Calculated values of mean nearest-neighbour distance and longitudinal speed of sound are reported here for 9 crystals of three elements. All calculations used PBEsol as implemented in the unnamed plane-wave code.

| crystal | mean nearest-neighbour distance (Å) | longitudinal speed of sound (km/s) |
|---|---|---|
| TaNbW2 (P4/mmm) | 2.7772 | 4.78 |
| ScAlAu (P6_3mc) | 2.6898 | 4.67 |
| HfNbSi (Ima2) | 2.6464 | 5.82 |
| Ta3NbSi2 (Fmm2) | 2.5896 | 5.57 |
| Mg2Cd3S5 (I-4m2) | 2.4773 | 4.67 |
| Ta8B3C (P422) | 2.4299 | 5.69 |
| Ta6CN2 (P312) | 2.1498 | 5.72 |
| GaIn2N3 (P3m1) | 2.0450 | 5.86 |
| Al3InN4 (P-43m) | 1.9390 | 8.29 |

A larger mean nearest-neighbour distance mostly goes with a lower longitudinal speed of sound in this table. The tendency does not hold for HfNbSi compared with Mg2Cd3S5. With mean nearest-neighbour distance values of 2.6464 Å and 2.4773 Å, their longitudinal speeds of sound are 5.82 km/s and 4.67 km/s, so the longitudinal speed of sound of HfNbSi is higher. TaNbW2 has the largest mean nearest-neighbour distance, at 2.7772 Å. Al3InN4 has the smallest, at 1.9390 Å.